This table gives the defect formation energy and gap between filled and empty levels for 9 point defects in crystals that contain mercury. The values come from calculations with PBE, done in VASP.

| crystal | crystal structure | defect | defect formation energy (eV) | gap between filled and empty levels (eV) |
|---|---|---|---|---|
| Be3CdHgSe5 | Imm2 | Se vacancy (site 5 of 5), cell of 49 atoms | 1.262 | 1.25 |
| ZnHgSeS | R3m | S vacancy, cell of 27 atoms | 1.332 | 1.16 |
| ZnHgS2 | Cm | S vacancy (site 4 of 6), cell of 35 atoms | 1.324 | 1.05 |
| Cd3Hg2SeS4 | R3m | Se-on-S antisite (site 3 of 4), cell of 30 atoms | -0.063 | 0.04 |
| Cd4Hg2Se3S3 | P3m1 | Se-on-S antisite (next to 1 Cd and 3 Hg), cell of 36 atoms | -0.104 | 0.03 |
| CdHgSeS | P3m1 | Cd vacancy, cell of 35 atoms | 3.043 | 0.00 |
| CdHgAsI | R3m | I vacancy, cell of 27 atoms | 1.995 | 0.00 |
| Cs2HgO2 | I4/mmm | Cs vacancy, −2% biaxial strain in the (001) plane, cell of 24 atoms | 2.867 | 0.00 |
| CsHgF3 | P4/mmm | F vacancy (site 1 of 2), +2% biaxial strain in the (001) plane, cell of 29 atoms | 2.819 | 0.00 |

In most cases, a larger gap between filled and empty levels goes with a lower defect formation energy. Compare the S vacancy in ZnHgSeS with the Se-on-S antisite in Cd4Hg2Se3S3. The gap between filled and empty levels is larger for the S vacancy in ZnHgSeS (1.16 eV) than for the Se-on-S antisite in Cd4Hg2Se3S3 (0.03 eV). Still, the defect formation energy of the S vacancy in ZnHgSeS is higher, at 1.332 eV against -0.104 eV.

The defect energies assume exchange of atoms with the pure elements. The defects are neutral.